## Substitution energy and maximum atomic spin moment of tin-doped crystals

Using rev-vdW-DF2 as implemented in VASP 6.6.1, we obtain the substitution energy and maximum atomic spin moment of 6 tin-doped crystals, shown in the table.

| crystal | crystal structure | defect | substitution energy (eV) | max. spin moment of an atom (μB) |
|---|---|---|---|---|
| Cr2SiGeTe6 | R3 | Sn-doped, cell of 30 atoms | 0.1 | 3.0 |
| ScAlSe3 | P3m1 | Sn-doped, cell of 35 atoms | 2.0 | 0.2 |
| BN | P-6m2 | Sn-doped, cell of 36 atoms | 6.8 | 0.3 |
| VSbSe4 | P-6m2 | Sn-doped, +2% biaxial strain in the (0001) plane, cell of 24 atoms | 2.2 | 1.1 |
| CrInCl2O2 | Pmm2 | Sn-doped, cell of 24 atoms | 1.0 | 2.7 |
| MnPS3 | C2/m | Sn-doped, cell of 30 atoms | 0.8 | 4.2 |

The substitution energy and the maximum atomic spin moment run in opposite directions, with a higher substitution energy generally going with a smaller maximum atomic spin moment. Sn-doped BN departs from this trend: its substitution energy is higher than that of Sn-doped ScAlSe3 (6.8 eV against 2.0 eV), yet its maximum atomic spin moment is larger (0.3 μB against 0.2 μB). Sn-doped BN has the highest substitution energy in the table (6.8 eV), and Sn-doped Cr2SiGeTe6 has the lowest substitution energy (0.1 eV). The defect energies describe neutral defects, with atoms exchanged with the pure elements.